### The formation energy and volume per atom of crystals of space group P2_1/c as calculated

Calculations with PBE+U in VASP 6.6.1 supply the formation energy and volume per atom of 13 crystals of space group P2_1/c, and the table collects the results.

```
crystal     formation energy (eV/atom)  volume per atom (Å³)
Gd2Te2O                         −2.372                 26.04
CsCoAgF4                        −2.176                 22.29
Rb3CoO3                         −1.480                 20.75
Eu2Mo3Si4                       −0.344                 17.69
MnCd2FeF10                      −2.621                 14.86
VSO3F                           −2.216                 13.17
MnCuF5                          −2.321                 13.02
Pr2CrNiO6                       −2.805                 12.01
GdVO3                           −3.241                 11.96
Tm2CrPtO6                       −2.754                 11.61
Na3CrB2O6                       −2.451                 11.17
LiNi2P2O8                       −2.188                 10.78
MnCoBO4                         −2.130                 10.12
```

Gd2Te2O stands out with a volume per atom of 26.04 Å³, the largest in the table, while the volume per atom of MnCoBO4, at 10.12 Å³, is the smallest. Knowing the volume per atom of a crystal in this table tells us little about its formation energy, since the two are not related in any evident way. A mean volume per atom of 11.60 Å³ is found for the 3 crystals that contain chromium, against 16.07 Å³ for all the rest.